This screening covered 7 point defects in crystals that contain cobalt. Their maximum atomic spin moment and density of states near the Fermi level were computed with rev-vdW-DF2 in VASP and are collected in the table. All calculations start from structures previously relaxed with PBEsol.

```
crystal    crystal structure                                             defect  max. spin moment of an atom (μB)  DOS within 0.4 eV of the Fermi level (states/eV per atom)
CoNiSi4                 R-3m  Co-on-Si antisite (4-fold site), cell of 24 atoms                               1.2                                                      0.394
CoCu5                  P-3m1                                              5% Pd                               1.6                                                      0.572
Co9Cu5                  P3m1                                           11.1% Fe                               2.2                                                      0.885
FeCo2Si              Heusler                         Cu-doped, cell of 32 atoms                               2.7                                                      0.982
Co3Si               P6_3/mmc                         Mn-doped, cell of 24 atoms                               2.0                                                      1.248
Fe3Co5Pd2               P3m1                                           16.7% Cu                               2.6                                                      1.265
TiNbCo4                F-43m                Ti-on-Nb antisite, cell of 24 atoms                               0.0                                                      1.450
```

Of all the crystals in the table, Cu-doped FeCo2Si has the largest maximum atomic spin moment (2.7 μB) and the Ti-on-Nb antisite in TiNbCo4 has the smallest maximum atomic spin moment (0.0 μB). The density of states near the Fermi level and the maximum atomic spin moment appear to vary independently here.